Calculated density and volume per atom of crystals of space group Cmm2

The table collects CHGNet 0.3.0 results from the chgnet package for the density and volume per atom of 11 crystals of space group Cmm2. The mean atomic mass comes straight from the formula. It is not an output of the calculations.

```
crystal    density (g/cm³)  mean atomic mass (u)  volume per atom (Å³)
V2MoO8               3.603                  29.6                 13.65
Ta2NbVO8             7.244                  52.8                 12.11
TaIr2RuO8            9.759                  66.2                 11.26
Si5Ge3               3.431                  44.8                 21.68
VIr2RuO8             8.523                  55.4                 10.79
Nb2MoO8              4.218                  37.3                 14.66
NbW2Mo              13.917                 139.1                 16.60
TaNbVMoO8            6.283                  45.7                 12.09
NbIr2RuO8            8.652                  58.9                 11.30
WMo                 14.444                 139.9                 16.08
Ta2MoO8              6.184                  53.3                 14.30
```

Start with the extremes. WMo has the highest density in the table, at 14.444 g/cm³. Si5Ge3 has the lowest, at 3.431 g/cm³. Now compare mean atomic mass and density. Crystals with a higher mean atomic mass mostly have a higher density as well. This is a tendency, not a strict rule. Not every pair follows the trend. For Si5Ge3 the mean atomic mass is 44.8 u and the density is 3.431 g/cm³. For V2MoO8 they are 29.6 u and 3.603 g/cm³. So Si5Ge3 has the higher mean atomic mass, but its density is lower. Compare Si5Ge3 and V2MoO8. The atoms of Si5Ge3 are heavier, yet Si5Ge3 is less dense. The volume per atom settles it: 21.68 Å³ for Si5Ge3, 13.65 Å³ for V2MoO8. The mean density is 6.808 g/cm³ for the 8 crystals that contain oxygen. It is 10.597 g/cm³ for the others in the table.